Calculated values of maximum shift of a host atom, outward shift of the neighbours, maximum atomic spin moment and maximum gap near the Fermi level for 10 point defects in crystals that contain oxygen are given below. All runs used r2SCAN+rVV10 in the unnamed code.

```
crystal    crystal structure                                      defect  max. shift of a host atom (Å)  mean outward shift of neighbours (Å)  max. spin moment of an atom (μB)  max. gap near the Fermi level (eV)
WO3                   P4/nmm                 W vacancy, cell of 31 atoms                           0.83                                  -0.1                              2.03                               0.375
GaInCu2O4               Pmma                In vacancy, cell of 31 atoms                           0.15                                   0.1                              0.27                               0.375
CoMoTeO6                   –         Mo vacancy, sheet, cell of 35 atoms                           1.79                                  -0.1                              2.66                               1.139
Mg6NiO8                Fm-3m                Mg vacancy, cell of 29 atoms                           0.09                                   0.1                              0.29                               1.417
Cd2SiGeO6                 R3         Cd-on-Ge antisite, cell of 40 atoms                           0.28                                   0.2                              0.22                               1.840
Na2O            antifluorite                Na vacancy, cell of 47 atoms                           0.21                                   0.2                              0.15                               2.563
YNbO4                   C2/c                 Y vacancy, cell of 23 atoms                           0.37                                   0.2                              0.55                               2.567
CaCl2O4                    –         Ca vacancy, sheet, cell of 27 atoms                           0.44                                   0.4                              0.08                               3.211
MgH2O2                 P-3m1                 H vacancy, cell of 44 atoms                           0.34                                   0.1                              0.78                               3.870
ScAl3O6                   R3  Al vacancy (site 3 of 3), cell of 39 atoms                           0.25                                   0.2                              0.52                               5.131
```

The maximum atomic spin moment ranged from 0.08 μB for the Ca vacancy in CaCl2O4 up to 2.66 μB for the Mo vacancy in CoMoTeO6. A larger outward shift of the neighbours tended to go with a smaller maximum atomic spin moment in this table. Against this tendency, the maximum atomic spin moment of the Y vacancy in YNbO4 (0.55 μB) was larger than that of the In vacancy in GaInCu2O4 (0.27 μB), even though the Y vacancy in YNbO4 had the larger outward shift of the neighbours (0.2 Å against 0.1 Å).